**Calculated change in volume per atom and distance to the site's neighbours of point defects in crystals that contain zinc**

For a first look at point defects in crystals that contain zinc, the table shows the change in volume per atom and distance to the site's neighbours of 9 of them, as calculated with PBEsol in the unnamed plane-wave code.

| crystal | crystal structure | defect | change in volume (%) | mean distance to neighbours (Å) |
|---|---|---|---|---|
| ZnGa2O4 | spinel | B-doped, cell of 56 atoms | -1.281 | 1.57 |
| ZnGeO3 | R3c | P-doped, cell of 40 atoms | 4.436 | 2.20 |
| ZrZnN2 | P3m1 | P-doped, cell of 36 atoms | 2.610 | 2.46 |
| ZnCu2GeS4 | I-42m | 12.5% Cl | 3.474 | 2.50 |
| Zn2CdSe3 | P6_3mc | Ga-doped, cell of 36 atoms | 1.347 | 2.51 |
| ZnGeP2 | I-42d | In-doped, cell of 40 atoms | 1.616 | 2.52 |
| ZnCu2SiSe4 | I-4 | In-doped, cell of 32 atoms | 2.703 | 2.64 |
| Mg2Zn2Hg3Te7 | Cm | 14.3% Sb | -0.487 | 2.73 |
| ZnSnSb2 | I-42d | Te-doped, cell of 32 atoms | 0.800 | 2.82 |

The largest change in volume per atom belongs to P-doped ZnGeO3 (4.436 %), and the smallest to B-doped ZnGa2O4 (-1.281 %). If you compare the change in volume per atom with the distance to the site's neighbours, no clear pattern shows up in this table. We can split the table into two groups: 3 crystals that contain germanium, with a mean change in volume per atom of 3.175 %, and the rest, with a mean of 0.949 %.